Calculated maximum shift of a host atom, maximum atomic spin moment, outward shift of the neighbours and maximum gap near the Fermi level of point defects in crystals that contain chromium

In the table that follows, 8 point defects in crystals that contain chromium are listed together with their maximum shift of a host atom, maximum atomic spin moment, outward shift of the neighbours and maximum gap near the Fermi level, as calculated with r2SCAN in VASP.

| crystal | crystal structure | defect | max. shift of a host atom (Å) | max. spin moment of an atom (μB) | mean outward shift of neighbours (Å) | max. gap near the Fermi level (eV) |
|---|---|---|---|---|---|---|
| CaCrF4 | I4/mcm | F vacancy, cell of 23 atoms | 0.13 | 4.17 | -0.13 | 1.3 |
| CrGaO3 | R3c | Cr vacancy, cell of 39 atoms | 0.20 | 2.89 | 0.15 | 1.6 |
| ZnCr2O4 | I4_1/amd | O vacancy, cell of 27 atoms | 0.32 | 2.94 | -0.10 | 1.7 |
| CsRbKCrF6 | F-43m | Rb vacancy, cell of 39 atoms | 0.19 | 2.63 | 0.17 | 3.4 |
| CrFeO3 | R-3 | Cr vacancy, cell of 39 atoms | 0.21 | 4.03 | 0.16 | 0.5 |
| Cr2CdSe4 | spinel | Cr vacancy, cell of 27 atoms | 0.12 | 3.17 | 0.09 | 0.2 |
| NaCrS2 | R-3m | S vacancy, cell of 27 atoms | 0.04 | 3.10 | 0.03 | 0.6 |
| MgCr2O4 | I4_1/amd | Mg vacancy, cell of 27 atoms | 0.11 | 2.78 | 0.11 | 2.3 |

At one end of the range lies the O vacancy in ZnCr2O4, with a maximum shift of a host atom of 0.32 Å, and at the other end lies the S vacancy in NaCrS2, with a maximum shift of a host atom of 0.04 Å. When the entries are compared, no systematic connection is found between the maximum shift of a host atom and the outward shift of the neighbours. When the 4 crystals that contain oxygen are taken separately, their maximum shifts of a host atom average 0.21 Å. The other crystals average 0.12 Å.